## Density of states near the Fermi level and work function of films with (001) faces that contain carbon

Logged here are 17 films with (001) faces that contain carbon with their density of states near the Fermi level and work function, computed at the PBEsol level using Quantum ESPRESSO 7.5.

| crystal | crystal structure | film | DOS within 0.2 eV of the Fermi level (states/eV per atom) | work function (eV) |
|---|---|---|---|---|
| Ti2C(001) | Fd-3m | 8.5 Å | 0.61 | 3.9 |
| SnC(001) | Pnnm | 7.1 Å | 0.27 | 4.5 |
| ScC(001) | rock salt | 9.3 Å | 0.77 | 4.1 |
| HfTaC2(001) | – | 9 Å, Hf at the surface | 0.25 | 3.4 |
| HfNb2CN2(001) | Immm | 4.7 Å | 0.50 | 3.7 |
| Nb3CN2(001) | Immm | 4.7 Å | 0.53 | 3.7 |
| ZrTaC2(001) | – | 9 Å, Zr at the surface | 0.25 | 3.2 |
| Nb2CrCN2(001) | Immm | 18.4 Å | 0.48 | 3.5 |
| TiC(001) | – | 13 Å, Ti at the surface | 0.14 | 4.6 |
| VC(001) | – | 8 Å, V at the surface | 0.59 | 4.3 |
| Ti2NbCN2(001) | Immm | 18.3 Å | 0.42 | 3.3 |
| ZrTi2C3(001) | – | 13 Å, Zr at the surface | 0.20 | 3.7 |
| Ta2C(001) | Pbcn | 10.7 Å | 0.51 | 3.6 |
| Zr2TaC2N(001) | I4/mmm | 20.5 Å | 0.29 | 3.0 |
| TaC(001) | – | 11 Å, Ta at the surface | 0.36 | 3.7 |
| HfC(001) | rock salt | 9.2 Å | 0.14 | 4.0 |
| Ti4VCN4(001) | Immm | 22.3 Å | 0.43 | 3.4 |

No obvious pattern links the work function of these crystals to their density of states near the Fermi level. The largest work function in the table belongs to TiC(001) (4.6 eV), and the smallest to Zr2TaC2N(001) (3.0 eV).